### How crystals of space group P-3m1 that contain oxygen compare in formation energy and volume per atom

For 13 crystals of space group P-3m1 that contain oxygen, we calculated the formation energy and volume per atom with PBEsol, using GPAW 26.7.0, and gathered the results in the table. Unlike the other properties, the mean atomic mass needs no calculation beyond simple arithmetic, since it comes straight from the formula.

```
crystal     mean atomic mass (u)  formation energy (eV/atom)  volume per atom (Å³)
ZnIn2SnO4                   59.7                      -1.088                15.870
GaInCu2O4                   47.0                      -1.219                12.381
AlGaCu2O4                   36.0                      -1.718                10.598
Ba3Ru2PbO9                  64.4                      -1.813                14.238
Ba3Ru2SnO9                  58.5                      -1.960                13.111
MnAlIn2O6                   40.8                      -1.965                11.248
Ba3Nb2SnO9                  57.4                      -2.700                15.194
Mg2TiO4                     22.9                      -2.837                11.351
Sr3Sc2TiO9                  36.3                      -2.983                12.992
Sr3Sc2ZrO9                  39.2                      -3.002                13.768
Sr3Sc2HfO9                  45.0                      -3.013                13.744
LaLuAl2O6                   46.4                      -3.161                12.358
BaSr2Zr3O9                  48.7                      -3.354                14.224
```

Of all the crystals here, ZnIn2SnO4 has the largest volume per atom (15.870 Å³) and AlGaCu2O4 the smallest (10.598 Å³). Crystals with a higher mean atomic mass tend to have a larger volume per atom as well, though not in every case. Not every crystal fits. GaInCu2O4 has a mean atomic mass of 47.0 u and Sr3Sc2ZrO9 one of 39.2 u, so the mean atomic mass of GaInCu2O4 is higher. Yet the volume per atom of GaInCu2O4 is smaller: 12.381 Å³ against 13.768 Å³.